Effective hole mass, mean nearest-neighbour distance and band gap for a set of crystals of space group I-4m2

With SCAN in VASP, the effective hole mass, mean nearest-neighbour distance and band gap were calculated for 9 crystals of space group I-4m2. The table collects the results.

| crystal | hole mass (mₑ) | mean nearest-neighbour distance (Å) | band gap (eV) |
|---|---|---|---|
| KGaF4 | 3.74 | 1.94 | 6.1 |
| CsGaF4 | 5.49 | 1.99 | 6.5 |
| CsScF4 | 5.23 | 2.10 | 7.2 |
| Al2InP3 | 0.32 | 2.40 | 1.9 |
| Si5Sn | 0.20 | 2.40 | 0.5 |
| Al2GaAs3 | 0.21 | 2.45 | 1.6 |
| Al2InAs3 | 0.20 | 2.49 | 1.5 |
| Al3Sb2As | 0.20 | 2.58 | 1.2 |
| Al2InSb3 | 0.14 | 2.70 | 1.0 |

At the top end of the mean nearest-neighbour distance range stands Al2InSb3 with 2.70 Å. The bottom end is KGaF4 with 1.94 Å. As a tendency, effective hole mass drops as mean nearest-neighbour distance grows. Entries with a larger mean nearest-neighbour distance generally show a smaller effective hole mass.

Not every pair follows this. Al2GaAs3 has a larger mean nearest-neighbour distance than Si5Sn, 2.45 Å against 2.40 Å, yet its effective hole mass is larger: 0.21 mₑ against 0.20 mₑ. The mean nearest-neighbour distance increases steadily down the group: Al2InP3 2.40 Å, Al2InAs3 2.49 Å, Al2InSb3 2.70 Å.